### Table of crystals of space group P4/mmm that contain oxygen with band gaps

We calculated the band gaps of 7 crystals of space group P4/mmm that contain oxygen. The method was TPSS. The calculations ran in VASP. Before these calculations, all structures were relaxed with r2SCAN. The mean atomic mass is not a result of the calculations. It follows from the formula.

| crystal | mean atomic mass (u) | band gap (eV) |
|---|---|---|
| Sr2NbAlO6 | 39 | 0.513 |
| TiAl2PbO6 | 41 | 0.462 |
| Sr2ScNbO6 | 41 | 0.800 |
| ZrAl2PbO6 | 45 | 1.772 |
| Sr3HfTi2O9 | 45 | 1.888 |
| HfAl2PbO6 | 54 | 2.144 |
| Ba2ScTaO6 | 60 | 1.152 |

The band gap and the mean atomic mass tend to rise together. There may be exceptions. Not every pair follows the trend. For Sr3HfTi2O9, the band gap is 1.888 eV and the mean atomic mass is 45 u. For Ba2ScTaO6, they are 1.152 eV and 60 u. So Sr3HfTi2O9 has the larger band gap but the lower mean atomic mass. The series TiAl2PbO6 0.462 eV, ZrAl2PbO6 1.772 eV, HfAl2PbO6 2.144 eV replaces one element by the next one down the group. Each step raises the band gap.